### Table of single layers with their mean nearest-neighbour distance and minimum direct gap

Here we compare 9 single layers by their mean nearest-neighbour distance and minimum direct gap. All values come from calculations with LDA in VASP 6.6.1.

| crystal | mean nearest-neighbour distance (Å) | minimum direct gap (eV) |
|---|---|---|
| TiSeS | 2.422 | 0.7 |
| CdPbTe2 | 2.833 | 0.9 |
| PtTeSe | 2.567 | 1.2 |
| ZnPbTe2 | 2.711 | 1.5 |
| BiTeCl | 2.925 | 1.7 |
| SbTeCl | 2.861 | 1.9 |
| Sb2IBrO2 | 2.548 | 1.9 |
| WMoO6 | 1.777 | 2.0 |
| SrSnI2F2 | 2.729 | 2.4 |

We find no clear pattern between the minimum direct gap and the mean nearest-neighbour distance in these crystals. The minimum direct gap ranges from 0.7 eV for TiSeS to 2.4 eV for SrSnI2F2.